This log entry collects the surface energy and mean nearest-neighbour distance of 13 films with (11-20) faces, calculated at the PBEsol level in SIESTA 5.4.2.

| crystal | crystal structure | film | surface energy (J/m²) | mean nearest-neighbour distance (Å) |
|---|---|---|---|---|
| Y(11-20) | hcp | 3.6 Å | 1.34 | 3.37 |
| Ag(11-20) | R-3m | 4.3 Å | 1.33 | 2.81 |
| Ca2NCl(11-20) | P-3m1 | 7.2 Å | 1.00 | 2.36 |
| BaPt(11-20) | NiAs type | 7.5 Å | 0.96 | 2.86 |
| NiTeSe(11-20) | P3m1 | 7.5 Å | 0.94 | 2.38 |
| GaInP2(11-20) | P3m1 | 4.0 Å | 0.58 | 2.36 |
| Ga2PN(11-20) | R3m | 3.5 Å | 0.53 | 1.98 |
| InAlSb2(11-20) | P3m1 | 6.7 Å | 0.51 | 2.71 |
| Li4BrCl3(11-20) | R-3m | 5.6 Å | 0.48 | 2.51 |
| Ga2InSbAs2(11-20) | P3m1 | 4.3 Å | 0.42 | 2.51 |
| InSb(11-20) | wurtzite | 4.7 Å | 0.38 | 2.80 |
| GaInSbAs(11-20) | R3m | 4.4 Å | 0.38 | 2.55 |
| InCuTeS(11-20) | R3m | 4.2 Å | 0.31 | 2.40 |

For this set, surface energy shows no obvious dependence on mean nearest-neighbour distance. Of all entries, Y(11-20) comes out with the highest surface energy (1.34 J/m²) and InCuTeS(11-20) with the lowest surface energy (0.31 J/m²).